# Point defects in crystals that contain tin: change in volume per atom and distance to the site's neighbours

The change in volume per atom and distance to the site's neighbours of 11 point defects in crystals that contain tin follow. They were calculated with VASP, using PBE.

```
crystal     crystal structure                      defect  change in volume (%)  mean distance to neighbours (Å)
Sn2Pb3SeS4                 Cm  Ga-doped, cell of 30 atoms                −1.469                             2.90
SiSn                      R3m                    6.67% Ga                 0.429                             2.61
Tl2SnAs2S6                P-3  Pb-doped, cell of 33 atoms                 0.831                             2.70
Mg3Pd3Sn2                Pmm2                      25% Al                −2.471                             2.88
Si6Ge5Sn                   Cm   O-doped, cell of 24 atoms                −0.773                             2.53
HfGeSn2O8                Imm2                    16.7% Bi                 2.053                             2.22
WSn2                   P6_222                    16.7% Sb                 1.436                             3.00
Si3Ge4Sn                 Pmm2                    12.5% As                 0.694                             2.59
Sn2Pb3S5                 C2/m   I-doped, cell of 30 atoms                 2.833                             3.29
ZnSnAs2                 I-42d                     12.5% S                 0.427                             2.58
Na6Sn2S7                 C2/c  Al-doped, cell of 30 atoms                −2.187                             2.26
```

In this table the distance to the site's neighbours and the change in volume per atom show no clear relation. The mean distance to the site's neighbours is 2.45 Å for the 3 crystals that contain germanium, and 2.78 Å for the rest.

Compare HfGeSn2O8 with 16.7% Bi and Al-doped Na6Sn2S7. Distance to the site's neighbours: 2.22 Å and 2.26 Å. Change in volume per atom: 2.053 % and −2.187 %. Similar distance to the site's neighbours, different change in volume per atom. I-doped Sn2Pb3S5 has the largest distance to the site's neighbours in the table, 3.29 Å. HfGeSn2O8 with 16.7% Bi has the smallest distance to the site's neighbours, 2.22 Å.